We calculated net spin moment per atom and Fermi velocity for 11 crystals that contain tellurium with PBEsol, running FLEUR. The values follow. Structures come from an earlier relaxation with PBE.

```
crystal,structure,net moment per atom (μB),mean Fermi velocity (×10⁵ m/s)
VMoTe2,P-3m1,0.2,2.80
MnPtTe2,P-3m1,0.9,5.54
TiCrTe2,P-3m1,1.0,2.54
MnCdTe2,P4/mmm,1.2,5.72
Mn2TeO,P3m1,2.1,2.62
MnTe,rock salt,2.3,5.27
Mn2TeSe,R3m,2.5,1.73
Mn2TeSe,P3m1,2.5,1.49
TbTe,rock salt,2.8,0.54
EuTe,rock salt,3.5,1.51
Eu2TeSe,R-3m,3.5,1.45
```

The highest Fermi velocity is that of MnCdTe2, at 5.72 ×10⁵ m/s, and the lowest is that of TbTe, at 0.54 ×10⁵ m/s. Crystals with a larger net spin moment per atom mostly have a lower Fermi velocity. An exception is MnCdTe2. Its net spin moment per atom, 1.2 μB, is larger than that of VMoTe2, 0.2 μB, but its Fermi velocity, 5.72 ×10⁵ m/s, is higher than the 2.80 ×10⁵ m/s of VMoTe2. For the 6 crystals that contain manganese, the Fermi velocity averages 3.73 ×10⁵ m/s. The remaining crystals average 1.77 ×10⁵ m/s.